Crystals of the CdI2 type: densities

For 12 crystals of the CdI2 type we calculated the densities with PBEsol, using the unnamed plane-wave code, and collected the results in the table below. The mean atomic mass is included for reference. It follows from the formula and involves no calculation of the crystal.

```
crystal,density (g/cm³),mean atomic mass (u)
TaSe2,8.8,113.0
TiS2,3.7,37.3
TiSe2,5.5,68.6
TiO2,3.5,26.6
TiTe2,7.1,101.0
Ta2C,15.3,124.6
HfTe2,8.4,144.6
Ta2Si,12.6,130.0
SnS2,4.8,60.9
MnPt2,18.1,148.4
ReTe2,10.7,147.1
NiTe2,8.0,104.6
```

Across the table, a higher density tends to go with a higher mean atomic mass. Compare Ta2C with HfTe2. Although Ta2C has the higher density (15.3 g/cm³, against 8.4 g/cm³), its mean atomic mass of 124.6 u is lower than the 144.6 u of HfTe2. With a volume per atom of 28.7 Å³ against 13.6 Å³, HfTe2 is less dense than Ta2C even though its atoms are heavier on average. Down one group of the periodic table, with everything else unchanged, the density rises step by step: TiO2 3.5 g/cm³, TiS2 3.7 g/cm³, TiSe2 5.5 g/cm³, TiTe2 7.1 g/cm³.